Data on crystals of space group Pmm2 that contain phosphorus: band gap, mean nearest-neighbour distance, minimum optical phonon frequency and maximum zone-centre phonon frequency without LO shift

This table collects calculated band gap, mean nearest-neighbour distance, minimum optical phonon frequency and maximum zone-centre phonon frequency without LO shift for 9 crystals of space group Pmm2 that contain phosphorus, obtained with GFN1-xTB as implemented in tblite.

| crystal | band gap (eV) | mean nearest-neighbour distance (Å) | min. optical phonon at Γ (cm⁻¹) | max. phonon at Γ, no LO shift (cm⁻¹) |
|---|---|---|---|---|
| B3AsP2 | 1.8 | 1.9907 | 135 | 763.0 |
| AlB7P4N4 | 0.4 | 1.6095 | −262 | 1214.8 |
| AlB3As2P2 | 0.0 | 1.9719 | −317 | 934.8 |
| GaB7P4N4 | 0.4 | 1.6110 | −251 | 1204.3 |
| B4SbAsP2 | 1.1 | 2.0250 | 115 | 743.0 |
| B4P3N | 1.9 | 1.7953 | 241 | 870.0 |
| B8AsPN6 | 0.0 | 1.5333 | −320 | 1635.5 |
| GaB3PN3 | 0.8 | 1.5640 | −214 | 1229.7 |
| AlB3PN3 | 0.7 | 1.5612 | −243 | 1194.5 |

There is a tendency for the minimum optical phonon frequency to be higher where the band gap is larger. A mean band gap of 0.4 eV holds for the 3 crystals that contain aluminium, against 1.0 eV for all others.

Negative entries in this table stand for imaginary frequencies. A structure with such a mode is not stable in the form shown.